**Table of formation energy, density of states near the Fermi level, density and lattice parameter a, crystals of the Cu3Au type**

The table below lists the formation energy, density of states near the Fermi level, density and lattice parameter a of 9 crystals of the Cu3Au type, calculated with r2SCAN in GPAW.

```
crystal  formation energy (eV/atom)  DOS within 0.2 eV of the Fermi level (states/eV per atom)  density (g/cm³)   a (Å)
AlCu3                        -0.183                                                        0.3            7.438  3.6489
Ti3Cu                         0.033                                                        1.6            5.536  3.9608
HfPd3                        -0.873                                                        0.2           13.032  3.9880
Zr3Cu                         0.059                                                        1.2            7.052  4.2981
Al3Cu                        -0.035                                                        0.3            4.070  3.8920
Nb3Ge                        -0.248                                                        0.8            8.541  4.0879
Hf3Cu                         0.126                                                        1.3           12.851  4.2617
VMn3                          0.411                                                        1.4            7.952  3.5583
MnAg3                         0.076                                                        0.4            9.152  4.0952
```

- There is a general tendency for the density of states near the Fermi level to be higher in crystals whose formation energy is higher.
- Comparing Al3Cu with Nb3Ge gives a counterexample. The formation energy is higher for Al3Cu (-0.035 eV/atom against -0.248 eV/atom), while the density of states near the Fermi level is lower (0.3 states/eV per atom against 0.8 states/eV per atom).
- VMn3 shows the highest formation energy, 0.411 eV/atom, whereas HfPd3 shows the lowest, -0.873 eV/atom.
- In the series Ti3Cu 0.033 eV/atom, Zr3Cu 0.059 eV/atom, Hf3Cu 0.126 eV/atom, only one element changes, moving down its group, and the formation energy rises at each step.